This table holds the density and volume per atom of 15 crystals that contain sulfur. The numbers come from PBEsol+D4 calculations run in GPAW. Note the difference: the mean atomic mass is not computed. It is fixed by the formula.

```json
[
  {"crystal": "MoS2", "structure": "P-3m1", "mean atomic mass (u)": 53, "density (g/cm³)": 5.5, "volume per atom (Å³)": 16.25},
  {"crystal": "Na2S", "structure": "antifluorite", "mean atomic mass (u)": 26, "density (g/cm³)": 1.9, "volume per atom (Å³)": 22.64},
  {"crystal": "SnSeS", "structure": "P3m1", "mean atomic mass (u)": 77, "density (g/cm³)": 5.5, "volume per atom (Å³)": 22.96},
  {"crystal": "TaSeS", "structure": "P3m1", "mean atomic mass (u)": 97, "density (g/cm³)": 8.5, "volume per atom (Å³)": 19.12},
  {"crystal": "TaS2", "structure": "P6_3/mmc", "mean atomic mass (u)": 82, "density (g/cm³)": 7.6, "volume per atom (Å³)": 17.89},
  {"crystal": "ZnS", "structure": "zinc blende", "mean atomic mass (u)": 49, "density (g/cm³)": 4.3, "volume per atom (Å³)": 18.77},
  {"crystal": "WS2", "structure": "P6_3/mmc", "mean atomic mass (u)": 83, "density (g/cm³)": 8.1, "volume per atom (Å³)": 16.91},
  {"crystal": "ZrS", "structure": "rock salt", "mean atomic mass (u)": 62, "density (g/cm³)": 6.0, "volume per atom (Å³)": 16.95},
  {"crystal": "CdS", "structure": "wurtzite", "mean atomic mass (u)": 72, "density (g/cm³)": 5.0, "volume per atom (Å³)": 24.18},
  {"crystal": "ZrSiS", "structure": "P4/nmm", "mean atomic mass (u)": 50, "density (g/cm³)": 5.1, "volume per atom (Å³)": 16.32},
  {"crystal": "Zn2SeS", "structure": "P-4m2", "mean atomic mass (u)": 60, "density (g/cm³)": 4.9, "volume per atom (Å³)": 20.33},
  {"crystal": "Cd2SeS", "structure": "P3m1", "mean atomic mass (u)": 84, "density (g/cm³)": 5.4, "volume per atom (Å³)": 25.78},
  {"crystal": "MgCdS2", "structure": "P4/mmm", "mean atomic mass (u)": 50, "density (g/cm³)": 4.5, "volume per atom (Å³)": 18.34},
  {"crystal": "ZnS", "structure": "wurtzite", "mean atomic mass (u)": 49, "density (g/cm³)": 4.3, "volume per atom (Å³)": 18.88},
  {"crystal": "MgS3", "structure": "Pmm2", "mean atomic mass (u)": 30, "density (g/cm³)": 2.8, "volume per atom (Å³)": 17.67}
]
```

The density is highest for TaSeS (8.5 g/cm³) and lowest for Na2S (1.9 g/cm³). As a rule, a higher density comes with a higher mean atomic mass. There may be exceptions. Not all crystals follow it. MoS2 has a higher density than CdS, 5.5 g/cm³ versus 5.0 g/cm³. Its mean atomic mass, however, is lower: 53 u versus 72 u. Why is CdS less dense than MoS2? Its atoms are heavier, but they take up more room: 24.18 Å³ against 16.25 Å³. Density is mean atomic mass divided by volume per atom. So the larger volume explains it. For MoS2 and Cd2SeS, the density is close: 5.5 g/cm³ versus 5.4 g/cm³. The mean atomic mass is not close: 53 u versus 84 u.